Calculated Debye temperature, band gap and elastic constant C44 of crystals of space group R-3m

The table below gives the Debye temperature, band gap and elastic constant C44 of 8 crystals of space group R-3m, all calculated with PBEsol in VASP. The band gaps from PBEsol are typically on the low side compared with measurements.

```
crystal   elastic Debye temperature (K)  band gap (eV)  C44 (GPa)
HfSi5N8                             922          1.774     180.36
HfGe5N8                             651          0.976     127.30
InOF                                374          1.349      79.42
Sc2Ni3S2                            416          0.000      66.28
Al3Cu                               421          0.000      53.07
KYF4                                379          7.214      27.96
RbLuSe2                             222          1.754      26.40
LiSbS2                              334          0.861      26.09
```

- The elastic constant C44 ranges from 26.09 GPa for LiSbS2 up to 180.36 GPa for HfSi5N8.
- Broadly, the higher the Debye temperature, the higher the elastic constant C44, though the rule is not strict.
- Take Al3Cu and InOF, which do not fit: the Debye temperature of Al3Cu is higher (421 K, against 374 K for InOF), whilst its elastic constant C44 is lower (53.07 GPa, against 79.42 GPa).